## Results for crystals that contain scandium: band gaps

Calculations with vdW-DF-C09, run in SIESTA, provide the band gaps of the 9 crystals that contain scandium below. The geometries rest on a prior relaxation with PBEsol, a different method from the one used for the values. The mean atomic mass does not come from the calculations. It follows from the formula.

```
crystal              mean atomic mass (u)  band gap (eV)
ScTaO4 (P2/c)                        48.3           4.07
Rb2ScInF6 (Fm-3m)                    44.5           3.75
ScAlInN3 (Cm)                        38.1           2.08
ScAlInN3 (Imm2)                      38.1           1.84
YSc2GaN4 (Pmmm)                      38.1           0.49
YScAlN3 (Imm2)                       33.8           0.46
Sc2TiAgN4 (P-6m2)                    37.7           0.00
ScAl2 (cubic Laves)                  33.0           0.00
YScN2 (C2/m)                         40.5           0.00
```

As a rule, the band gap is larger where the mean atomic mass is higher, with some exceptions. Compared with ScAlInN3 (Cm), YScN2 has a higher mean atomic mass (40.5 u against 38.1 u) and still a band gap that is smaller (0.00 eV against 2.08 eV). Averaged over the 6 crystals that contain nitrogen, the band gap is 0.81 eV. The remaining crystals average 2.61 eV. The mean atomic mass hardly differs between ScAlInN3 (Imm2) and Sc2TiAgN4, at 38.1 u and 37.7 u, while the band gap differs clearly, at 1.84 eV and 0.00 eV.